**A table of surface energy and mean nearest-neighbour distance for films with (001) faces that contain oxygen**

We calculated the surface energy and mean nearest-neighbour distance of 8 films with (001) faces that contain oxygen with PET-OMat-S, using UPET, and collect the results here.

| crystal | crystal structure | film | surface energy (J/m²) | mean nearest-neighbour distance (Å) |
|---|---|---|---|---|
| TiO2(001) | I4_1/amd | 19.1 Å | 1.0 | 1.95 |
| SiGeO4(001) | P2_1 | 7.0 Å | 1.4 | 1.63 |
| ZnO(001) | rock salt | 6.4 Å | 0.6 | 2.15 |
| SiO2(001) | P4_32_12 | 7.0 Å | 1.9 | 1.59 |
| RuWO4(001) | P-42_1m | 11.3 Å | 1.9 | 1.93 |
| EuO(001) | rock salt | 5.1 Å | 0.3 | 2.35 |
| VO2(001) | P4_2/mnm | 7.1 Å | 1.5 | 1.85 |
| MgSiO3(001) | C2/c | 9.8 Å | 1.1 | 1.70 |

The surface energy and the mean nearest-neighbour distance tend to move in opposite directions, so a higher surface energy usually comes with a smaller mean nearest-neighbour distance. Compare RuWO4(001) and SiGeO4(001). The surface energy is higher for RuWO4(001) (1.9 J/m² against 1.4 J/m²), but the mean nearest-neighbour distance of RuWO4(001) is larger (1.93 Å against 1.63 Å), contrary to the trend.